Crystals of four elements: longitudinal speed of sound, shear modulus and Poisson's ratio

The longitudinal speed of sound, shear modulus and Poisson's ratio shown for the following 8 crystals of four elements were obtained by calculation, with BLYP as the method and SIESTA as the code.

<table>
<tr><th>crystal</th><th>longitudinal speed of sound (km/s)</th><th>shear modulus (GPa)</th><th>Poisson's ratio</th></tr>
<tr><td>AlB2PN2 (P3m1)</td><td>10.36</td><td>102.3</td><td>0.26</td></tr>
<tr><td>Na2Li4HgPb (P4/mmm)</td><td>2.80</td><td>10.0</td><td>0.31</td></tr>
<tr><td>ScGa2BiO6 (R3)</td><td>5.02</td><td>45.5</td><td>0.31</td></tr>
<tr><td>LaGa2BiO6 (R3)</td><td>4.86</td><td>54.1</td><td>0.28</td></tr>
<tr><td>CsRbSiF6 (F-43m)</td><td>2.81</td><td>6.3</td><td>0.35</td></tr>
<tr><td>CsRbGeF6 (F-43m)</td><td>2.33</td><td>4.4</td><td>0.36</td></tr>
<tr><td>SrCa3Hg2Sn2 (P-4m2)</td><td>3.36</td><td>23.5</td><td>0.21</td></tr>
<tr><td>Sr3CaHg2Sn2 (P-4m2)</td><td>3.28</td><td>22.6</td><td>0.22</td></tr>
</table>

On the whole, the shear modulus and the longitudinal speed of sound rise together: a higher shear modulus mostly goes with a higher longitudinal speed of sound. One exception is Na2Li4HgPb. Its shear modulus of 10.0 GPa is higher than the 6.3 GPa of CsRbSiF6, but its longitudinal speed of sound, 2.80 km/s, is lower than that of CsRbSiF6, 2.81 km/s. The highest shear modulus in the table belongs to AlB2PN2, at 102.3 GPa, and the lowest to CsRbGeF6, at 4.4 GPa.